The volume per atom, lattice parameter c and lattice parameter b of crystals of space group P2_1 that contain iridium

The following table summarises the volume per atom, lattice parameter c and lattice parameter b obtained so far for 7 crystals of space group P2_1 that contain iridium. Every value comes from a calculation with PBEsol, run in VASP.

```
crystal,volume per atom (Å³),c (Å),b (Å)
Ir2SbAsS2,17.2,5.92,5.9076
IrRuSiGe,13.9,4.87,4.8083
CoIrGe2,13.4,4.79,4.7364
Al2CoIr,13.0,4.70,4.7157
IrRuSi2,13.0,4.72,4.7000
CoIrSiGe,12.6,4.70,4.6185
CoIrSi2,12.0,4.58,4.5942
```

The lattice parameter c ranges from 4.58 Å for CoIrSi2 up to 5.92 Å for Ir2SbAsS2. Looking across the table, the volume per atom and the lattice parameter c mostly move together, so that a larger volume per atom usually comes with a larger lattice parameter c. For the rest of the table the mean lattice parameter c is 5.17 Å, whereas for the 4 crystals that contain cobalt it is 4.69 Å.